Change in volume per atom, maximum gap near the Fermi level and distance to the site's neighbours in a set of point defects in crystals that contain oxygen

This table holds calculated change in volume per atom, maximum gap near the Fermi level and distance to the site's neighbours for 14 point defects in crystals that contain oxygen. The method was PBEsol, run in VASP.

```
crystal    crystal structure                                          defect  change in volume (%)  max. gap near the Fermi level (eV)  mean distance to neighbours (Å)
SrHfO3                I4/mcm                       P-doped, cell of 30 atoms                   4.2                               2.484                             2.47
PbTiO3                  P4mm                      Pt-doped, cell of 30 atoms                   2.4                               1.997                             2.44
Mg3Zn5O8                  Pm                      La-doped, cell of 32 atoms                   4.6                               1.486                             2.26
BaSrZr2O6               Imm2                                         16.7% F                   2.4                               3.640                             2.25
Na3NO3                  I4cm                                         8.33% F                   2.4                               0.615                             2.22
InGaZnO4                 R3m                      Sb-doped, cell of 28 atoms                   4.7                               0.842                             2.19
MgO                rock salt                                        12.5% Ga                   4.1                               2.788                             2.18
LiIO3                   P6_3                      Sn-doped, cell of 30 atoms                 -10.2                               2.390                             2.08
BeTeO4                   I-4                      In-doped, cell of 30 atoms                   7.7                               2.268                             2.05
Ag2O                P4_2/nnm  25% N, −0.8% biaxial strain in the (001) plane                  -1.9                               0.218                             1.99
KNaTaNbO6               Pmmm                      Ti-doped, cell of 40 atoms                  -0.6                               1.806                             1.98
SnO2                P4_2/mnm                      Al-doped, cell of 24 atoms                  -2.8                               1.312                             1.95
ZnO                 wurtzite                      Ga-doped, cell of 36 atoms                   0.5                               0.605                             1.88
ZrHfO4                I4_1/a                      Ti-doped, cell of 24 atoms                   0.0                               3.382                             1.88
```

The maximum gap near the Fermi level ranges from 0.218 eV for Ag2O with 25% N to 3.640 eV for BaSrZr2O6 with 16.7% F. Knowing the distance to the site's neighbours of a crystal here does not help to guess its maximum gap near the Fermi level.

The mean maximum gap near the Fermi level is 0.978 eV for the 3 crystals that contain zinc, and 2.082 eV for the rest. Sb-doped InGaZnO4 and MgO with 12.5% Ga have almost the same distance to the site's neighbours: 2.19 Å and 2.18 Å. Their maximum gap near the Fermi level differs clearly, 0.842 eV against 2.788 eV.